## Computed volume per atom and Fermi velocity of crystals of two elements

Here are the volume per atom and Fermi velocity for 17 crystals of two elements. All values were calculated with PBE+D4, using CP2K.

```
crystal,volume per atom (Å³),mean Fermi velocity (×10⁵ m/s)
AgSe (zinc blende),25.64,5.015
LiAl (Fd-3m),15.56,5.494
LaH2 (fluorite),14.46,5.562
LaSb (rock salt),34.09,6.081
BiSe3 (R3m),25.25,6.103
CuS (P4_2/mmc),17.76,6.275
GaS (P6_3/mmc),21.25,6.684
GaS (NiAs type),17.75,7.396
MgB2 (P6/mmm),9.43,8.370
LaS (rock salt),24.88,8.380
MgAl3 (Cmmm),17.32,10.261
AuSe (rock salt),20.03,10.925
AuSe3 (P4/mmm),21.56,11.294
ZnCu (R-3m),12.65,11.521
ZnAg (R-3m),15.72,12.712
TeSe (P4/mmm),26.90,14.751
ZnAu (CsCl type),15.54,15.180
```

The volume per atom ranges from 9.43 Å³ for MgB2 to 34.09 Å³ for LaSb. In this table, the Fermi velocity and the volume per atom are not related in any clear way.